# Crystals of space group Pmm2 that contain tin: density and mean nearest-neighbour distance

Calculations with MACE-MPA-0, run in MACE, supply the density and mean nearest-neighbour distance of the 14 crystals of space group Pmm2 that contain tin in the table. The mean atomic mass in the table follows from the formula and not from the calculations.

| crystal | density (g/cm³) | mean atomic mass (u) | mean nearest-neighbour distance (Å) |
|---|---|---|---|
| GeSn2Pb5 | 7.341 | 168.26 | 2.8434 |
| Lu4CoSn8 | 9.029 | 131.42 | 2.9088 |
| SnPbTeS | 6.343 | 121.39 | 2.9442 |
| CuPd2Sn | 10.310 | 98.77 | 2.7481 |
| TiSnPbC | 7.434 | 96.45 | 2.3595 |
| Cd2Sn2TeSeS2 | 5.867 | 91.62 | 2.8249 |
| Ni3Pd3Sn2 | 10.257 | 91.59 | 2.6713 |
| Ge11Sn5 | 5.413 | 87.03 | 2.5308 |
| MgSnSeC | 4.720 | 58.50 | 2.2715 |
| Ba3SrSn4O12 | 6.706 | 58.32 | 2.2151 |
| InCuSn2O6 | 5.824 | 51.18 | 2.0319 |
| GaCuSn2O6 | 6.261 | 46.67 | 2.0366 |
| AlCuSn2O6 | 5.853 | 42.39 | 2.0170 |
| Si7Sn | 2.957 | 39.41 | 2.3990 |

At the top of the range in density stands CuPd2Sn with 10.310 g/cm³. At the bottom stands Si7Sn with 2.957 g/cm³. Crystals with a higher mean atomic mass tend to have a higher density as well. One exception involves SnPbTeS and Ni3Pd3Sn2. Although SnPbTeS has the higher mean atomic mass, with 121.39 u against 91.59 u, its density of 6.343 g/cm³ is lower than that of Ni3Pd3Sn2, 10.257 g/cm³. The lower density of SnPbTeS compared with Ni3Pd3Sn2 comes from a larger volume per atom: 31.782 Å³, against 14.829 Å³. This outweighs the heavier atoms of SnPbTeS. With almost equal mean atomic mass (91.62 u for Cd2Sn2TeSeS2, 91.59 u for Ni3Pd3Sn2), the two crystals still reach quite different values of density, 5.867 g/cm³ and 10.257 g/cm³.